The density and volume per atom of 10 crystals of space group R3m were computed at the PBE level with the unnamed code. The table below collects the results. Mean atomic masses were taken from the formulas and did not come from the calculations.

```
crystal   density (g/cm³)  volume per atom (Å³)  mean atomic mass (u)
NaH                   1.2                 16.43                 12.00
Li3GeN                2.8                 12.69                 21.49
Al3Si2I               3.3                 21.94                 44.00
Ge3P5                 3.5                 22.29                 46.59
ZrAl3B3N              3.5                 12.86                 27.33
HfSiO4                3.6                 20.79                 45.10
Ti4C3                 4.3                 12.64                 32.50
RbTlS                 4.8                 37.20                107.30
BAs2                  5.1                 17.47                 53.55
PbSe                  7.9                 29.95                143.09
```

- The largest volume per atom was found for RbTlS, at 37.20 Å³. The smallest volume per atom belonged to Ti4C3, at 12.64 Å³.
- Crystals with a higher mean atomic mass mostly had a larger volume per atom as well.
- One exception was Ti4C3: its mean atomic mass was higher than that of NaH (32.50 u against 12.00 u), yet its volume per atom was smaller (12.64 Å³ against 16.43 Å³).

The calculations used PBE, which usually gives slightly larger volumes than measured and hence slightly lower densities.